## Calculated volume per atom, maximum zone-centre phonon frequency without LO shift and density for crystals that contain antimony

Below are 6 crystals that contain antimony. Their volume per atom, maximum zone-centre phonon frequency without LO shift and density come from calculations with LDA, run in SIESTA 5.4.2.

<table>
<tr><th>crystal</th><th>volume per atom (Å³)</th><th>max. phonon at Γ, no LO shift (cm⁻¹)</th><th>density (g/cm³)</th></tr>
<tr><td>GeBiSbTe4 (R3m)</td><td>30.463</td><td>173</td><td>7.12</td></tr>
<tr><td>GeSb2O6 (P-31m)</td><td>12.973</td><td>607</td><td>5.86</td></tr>
<tr><td>BiSb (R3m)</td><td>31.628</td><td>119</td><td>8.68</td></tr>
<tr><td>InAg5SnSb (Pmm2)</td><td>18.917</td><td>162</td><td>9.82</td></tr>
<tr><td>ZrCoSb (half-Heusler)</td><td>17.894</td><td>245</td><td>8.41</td></tr>
<tr><td>InSb (zinc blende)</td><td>33.993</td><td>184</td><td>5.78</td></tr>
</table>

Sorting the rows by density reveals a pattern. Crystals whose density is higher tend to have a maximum zone-centre phonon frequency without LO shift that is lower, though not in every case. GeSb2O6 and InSb go against this tendency. GeSb2O6 has the higher density of the two (5.86 g/cm³ and 5.78 g/cm³), but its maximum zone-centre phonon frequency without LO shift of 607 cm⁻¹ is higher than that of InSb, which is 184 cm⁻¹. The highest density in this set belongs to InAg5SnSb, and the lowest density belongs to InSb. Their values are 9.82 g/cm³ and 5.78 g/cm³.